# Calculated elastic constant C11 and elastic constant C13 for crystals that contain silicon

This table gives calculated values of the elastic constant C11 and elastic constant C13 for 12 crystals that contain silicon, obtained with PBEsol in the unnamed code. The mean atomic masses are determined by the formulas, not by the calculations.

| crystal | structure | C11 (GPa) | C13 (GPa) | mean atomic mass (u) |
|---|---|---|---|---|
| NbRu3Si2 | P4/mmm | 460 | 202.6 | 75.38 |
| ZrHfSiGeO8 | I-4 | 423 | 147.0 | 41.54 |
| TaWSi2C4 | P3m1 | 373 | 145.5 | 58.63 |
| HfZn2SiO6 | R3 | 413 | 143.1 | 43.33 |
| LuTaSi2O8 | I-4m2 | 418 | 141.9 | 45.01 |
| NbWSi2C4 | P3m1 | 366 | 140.9 | 47.62 |
| WSiAs | P4/nmm | 242 | 137.1 | 95.62 |
| ZrCo2Si2 | I4/mmm | 332 | 131.9 | 53.05 |
| Sr2SiGeN4 | I-4 | 288 | 93.8 | 41.50 |
| HfTiSi | P6_3/mmc | 271 | 82.9 | 84.81 |
| TiSi8SnC10 | R3m | 410 | 75.6 | 25.57 |
| Li2CdSiTe4 | I-42m | 43 | 22.6 | 83.10 |

- There is a general tendency for the elastic constant C13 to be higher where the elastic constant C11 is higher.
- TiSi8SnC10 and WSiAs run against this tendency. Although the elastic constant C11 of TiSi8SnC10 is higher, 410 GPa as against 242 GPa, its elastic constant C13 (75.6 GPa) is lower than that of WSiAs (137.1 GPa).
- Likewise, LuTaSi2O8 has a higher elastic constant C11 than TaWSi2C4 (418 GPa versus 373 GPa), while the elastic constant C13 of LuTaSi2O8 is lower (141.9 GPa versus 145.5 GPa).
- The elastic constant C13 ranges from 22.6 GPa for Li2CdSiTe4 to 202.6 GPa for NbRu3Si2.